The table lists 13 crystals that contain vanadium together with their degree of spin polarisation near the Fermi level and net spin moment per atom, calculated with BLYP in SIESTA. The structures used here are those obtained earlier by relaxation with PBEsol.

| crystal | structure | degree of spin polarisation (%) | net moment per atom (μB) |
|---|---|---|---|
| VNiPd | P4/nmm | 36.0 | 0.3 |
| VPt3 | Cu3Au type | 70.7 | 0.3 |
| Ca3VAs2C | P-6m2 | 17.4 | 0.3 |
| VW4N5 | I4/m | 56.0 | 0.2 |
| V2Cu3Ir3 | P-4m2 | 50.2 | 0.2 |
| Sc7V | P-6m2 | 8.5 | 0.2 |
| ZrHfVSe6 | P3m1 | 35.0 | 0.2 |
| ZrHfVS6 | P3m1 | 46.8 | 0.2 |
| TiVO4 | R-3m | 100.0 | 0.2 |
| Zr7V | P-6m2 | 6.3 | 0.2 |
| Zr2VRu3Si3 | Amm2 | 18.6 | 0.1 |
| Sc2V2CoCu | P4/mmm | 1.9 | 0.1 |
| ZrHfVO6 | P3m1 | 100.0 | 0.1 |

A relation between the degree of spin polarisation near the Fermi level and the net spin moment per atom is not apparent from these data. For ZrHfVO6 100.0 %, ZrHfVS6 46.8 %, ZrHfVSe6 35.0 %, in which one element moves down its group, each step brings a decrease in degree of spin polarisation near the Fermi level.